Mean nearest-neighbour distance, lattice parameter c and maximum zone-centre phonon frequency without LO shift of crystals of the CdI2 type that contain oxygen

For 6 crystals of the CdI2 type that contain oxygen, the mean nearest-neighbour distance, lattice parameter c and maximum zone-centre phonon frequency without LO shift were calculated with HSE06+D3(BJ) using the unnamed plane-wave code and are given below.

| crystal | mean nearest-neighbour distance (Å) | c (Å) | max. phonon at Γ, no LO shift (cm⁻¹) |
|---|---|---|---|
| SnO2 | 2.076 | 4.4691 | 541.41 |
| HfO2 | 2.091 | 4.5268 | 577.45 |
| NiO2 | 1.840 | 4.4359 | 721.54 |
| SiO2 | 1.778 | 4.4856 | 878.79 |
| TaO2 | 2.057 | 4.6362 | 636.43 |
| GeO2 | 1.898 | 4.5383 | 640.01 |

A general tendency is observed for the maximum zone-centre phonon frequency without LO shift to fall as the mean nearest-neighbour distance rises. One departure is seen for HfO2, whose mean nearest-neighbour distance of 2.091 Å is larger than the 2.076 Å of SnO2, while its maximum zone-centre phonon frequency without LO shift of 577.45 cm⁻¹ is higher than the 541.41 cm⁻¹ of SnO2. The mean nearest-neighbour distance increases at every step of the series SiO2 1.778 Å, GeO2 1.898 Å, SnO2 2.076 Å, in which a single element moves down its group.